## Calculated ionisation energy, electron affinity and minimum direct gap of films that contain zinc

Calculations with HSE06 in VASP 6.6.1 give the ionisation energy, electron affinity and minimum direct gap of the 11 films that contain zinc listed in the table below. Before these calculations were made, the structures were relaxed with PBE, a different method.

| crystal | crystal structure | film | ionisation energy (eV) | electron affinity (eV) | minimum direct gap (eV) |
|---|---|---|---|---|---|
| ZnGeN2(11-20) | R3m | 4.8 Å | 6.406 | 4.90 | 1.70 |
| ZnTe(110) | zinc blende | 10.9 Å | 5.722 | 3.22 | 2.50 |
| Mg2ZnCdO4(010) | Cm | 8.4 Å | 6.680 | 3.61 | 3.07 |
| Zn3TeSeS(11-20) | P3m1 | 8.2 Å | 6.105 | 3.37 | 2.73 |
| ZnCdTe2(11-20) | P3m1 | 4.5 Å | 6.142 | 2.95 | 3.20 |
| ZnSe2(110) | Pa-3 | 4.5 Å | 5.960 | 3.94 | 2.21 |
| ZnCdO2(11-20) | R3m | 6.9 Å | 6.728 | 4.53 | 2.20 |
| ZnAlInS4(11-20) | R3m | 4.0 Å | 6.580 | 3.88 | 2.70 |
| ZnCdHgSe3(11-20) | P3m1 | 8.6 Å | 6.181 | 4.26 | 1.92 |
| ZnBe3Te2S2(11-20) | R3m | 9.6 Å | 5.885 | 3.29 | 3.11 |
| CdZnS2(10-10) | P6_3mc | 10.4 Å | 6.257 | 4.04 | 2.21 |

A larger electron affinity mostly goes together with a smaller minimum direct gap in this table, although some crystals depart from this. One departure from the rule is found in Mg2ZnCdO4(010), whose electron affinity of 3.61 eV is larger than the 3.22 eV of ZnTe(110), while its minimum direct gap of 3.07 eV is larger than the 2.50 eV of ZnTe(110).